We ran r2SCAN in the unnamed code on 8 crystals that contain germanium. What came out is the density, band gap and bulk modulus you see in the table. One column doesn't come from the calculations: the mean atomic mass. You get that from the formula.

```
crystal	structure	mean atomic mass (u)	density (g/cm³)	band gap (eV)	bulk modulus (GPa)
CoGe2	fluorite	68.06	7.719	0.00	138
Zn2Ge3	C2/m	69.73	6.578	0.00	73
BaGeO3	cubic perovskite	51.59	7.128	0.00	170
Ge3Sn3N8	Imm2	49.01	7.029	0.93	206
SiGe2Sn3N8	Cm	45.82	6.749	1.13	214
Si2GeSn3N8	Cm	42.64	6.447	1.60	226
CaGeO3	cubic perovskite	32.14	5.131	1.71	206
Si4GeC5	P3m1	24.50	3.823	2.01	220
```

The mean atomic mass and the bulk modulus mostly pull in opposite directions. The crystals with the higher mean atomic mass tend to have the lower bulk modulus. But look at SiGe2Sn3N8 and CaGeO3. SiGe2Sn3N8 has the higher mean atomic mass, 45.82 u against 32.14 u. Yet its bulk modulus is higher: 214 GPa against 206 GPa. Which crystal has the highest bulk modulus? That's Si2GeSn3N8, at 226 GPa. The lowest belongs to Zn2Ge3, at 73 GPa.